For 7 crystals that contain carbon I calculated the mean nearest-neighbour distance and effective hole mass with GFN1-xTB, using tblite 0.8.0. The results are in the table.

```
crystal  structure  mean nearest-neighbour distance (Å)  hole mass (mₑ)
SiGeC6       P-4m2                               1.7048            0.75
Si4PbC5       P3m1                               1.9415            1.53
GeSnC14       Imm2                               1.5991            0.90
TiGe3C4       P3m1                               1.9672            0.86
Si4PbC5        R3m                               1.9412            1.48
Si7SnC8        R3m                               1.9363            1.23
Si3PbC4       Amm2                               1.9562            0.96
```

I could not see any clear link between the effective hole mass and the mean nearest-neighbour distance in these results. The smallest mean nearest-neighbour distance belonged to GeSnC14 (1.5991 Å) and the largest mean nearest-neighbour distance to TiGe3C4 (1.9672 Å).